Computed transverse speed of sound and mean nearest-neighbour distance of crystals that contain lithium

The table lists the transverse speed of sound and mean nearest-neighbour distance of 6 crystals that contain lithium. All values were calculated with PBE in ABINIT.

| crystal | structure | transverse speed of sound (km/s) | mean nearest-neighbour distance (Å) |
|---|---|---|---|
| LiCl | rock salt | 3.150 | 2.581 |
| LiAg2 | P-3m1 | 1.676 | 2.779 |
| Li2ClF | P4/mmm | 3.513 | 2.325 |
| NaLi5Sb2 | P3m1 | 2.611 | 2.782 |
| NaLiS | half-Heusler | 2.524 | 2.697 |
| Li6BrClO2 | P4/mmm | 3.786 | 2.120 |

- Of all entries, Li6BrClO2 had the highest transverse speed of sound, at 3.786 km/s, and LiAg2 the lowest, at 1.676 km/s.
- In most pairs of crystals, the one with the higher transverse speed of sound had the smaller mean nearest-neighbour distance.
- Not every pair followed it. NaLi5Sb2 had a higher transverse speed of sound than LiAg2 (2.611 km/s against 1.676 km/s), but a mean nearest-neighbour distance of 2.782 Å, which was larger than the 2.779 Å of LiAg2.